### Defect formation energy, maximum shift of a host atom and outward shift of the neighbours for a set of point defects in crystals that contain gallium

Below are calculated values of the defect formation energy, maximum shift of a host atom and outward shift of the neighbours for 10 point defects in crystals that contain gallium. The method is PBE, and the program is the unnamed code.

```
crystal        crystal structure                                                                  defect  defect formation energy (eV)  max. shift of a host atom (Å)  mean outward shift of neighbours (Å)
GaInCuO4                     R3m                              O vacancy (next to 1 Ga), cell of 27 atoms                          3.03                            0.5                                 0.346
GaPt                       P2_13                                     Pt-on-Ga antisite, cell of 32 atoms                          2.86                            0.2                                 0.126
AlGa5As6                      R3                       As-on-Ga antisite (site 3 of 3), cell of 48 atoms                          1.85                            0.1                                 0.124
GaIn2SbAs2                 P-3m1  Sb vacancy, −0.8% biaxial strain in the (0001) plane, cell of 23 atoms                          0.02                            0.1                                 0.073
GaAlN2                        Cm                       Ga-on-Al antisite (site 3 of 3), cell of 48 atoms                          1.86                            0.1                                 0.055
Sc8Al2GaInN12                P-1                               N vacancy (site 1 of 6), cell of 23 atoms                          2.24                            0.3                                 0.045
GaInSb2                    P-4m2                    Sb vacancy (next to 2 Ga and 2 In), cell of 23 atoms                          1.91                            1.0                                -0.026
Al3GaIn4Se12                  R3                       Ga-on-In antisite (site 2 of 4), cell of 40 atoms                          0.17                            0.1                                -0.101
ScGa3O6                       Cm                              O vacancy (next to 3 Ga), cell of 29 atoms                          3.95                            0.4                                -0.189
GaBi                 zinc blende                                     Ga-on-Bi antisite, cell of 32 atoms                          0.48                            0.3                                -0.269
```

The outward shift of the neighbours is largest for the O vacancy in GaInCuO4, with 0.346 Å. It is smallest for the Ga-on-Bi antisite in GaBi, with -0.269 Å. No clear link between the defect formation energy and the outward shift of the neighbours can be seen here.